**Computed lattice thermal conductivity at 300 K, density and mean nearest-neighbour distance for crystals that contain oxygen**

Listed here are 6 crystals that contain oxygen together with their lattice thermal conductivity at 300 K, density and mean nearest-neighbour distance. All values were obtained from PET-OMat-S calculations carried out in UPET.

| crystal | structure | lattice thermal conductivity at 300 K (W/(m K)) | density (g/cm³) | mean nearest-neighbour distance (Å) |
|---|---|---|---|---|
| Na2O | antifluorite | 6.8 | 2.4 | 2.420 |
| Al2CO | P-4m2 | 45.9 | 3.0 | 1.942 |
| ZrO2 | P4_2/nmc | 3.8 | 5.9 | 2.078 |
| BiVO4 | I4_1/amd | 1.9 | 6.0 | 1.858 |
| GaInCdO4 | Imma | 8.7 | 6.5 | 2.089 |
| HfSnO4 | P2_1/c | 15.5 | 7.9 | 2.088 |

At 2.420 Å, Na2O has the largest mean nearest-neighbour distance in the table, and BiVO4, at 1.858 Å, has the smallest. Within this set, the mean nearest-neighbour distance does not follow the lattice thermal conductivity at 300 K in any recognizable way.